## Young's modulus and elastic constant C11 computed for crystals that contain beryllium

The table below lists the Young's modulus and elastic constant C11 of 7 crystals that contain beryllium, calculated with PBE in the unnamed code.

| crystal | structure | Young's modulus (GPa) | C11 (GPa) |
|---|---|---|---|
| MgBe3O4 | P3m1 | 205 | 294.23 |
| YNbBe2Si2 | P-3m1 | 241 | 268.49 |
| Be3CdTe2S2 | R3m | 81 | 101.68 |
| ZrBe5 | P6/mmm | 264 | 248.14 |
| Be3HgSeS3 | P3m1 | 104 | 119.49 |
| TaBe12 | I4/mmm | 320 | 378.18 |
| ZnBeTeSe | P3m1 | 82 | 101.31 |

The elastic constant C11 is highest for TaBe12 (378.18 GPa) and lowest for ZnBeTeSe (101.31 GPa). The data suggest that the Young's modulus is generally higher in crystals whose elastic constant C11 is higher. An exception is MgBe3O4: its elastic constant C11 (294.23 GPa) is higher than that of ZrBe5 (248.14 GPa), yet its Young's modulus (205 GPa) is lower than that of ZrBe5 (264 GPa).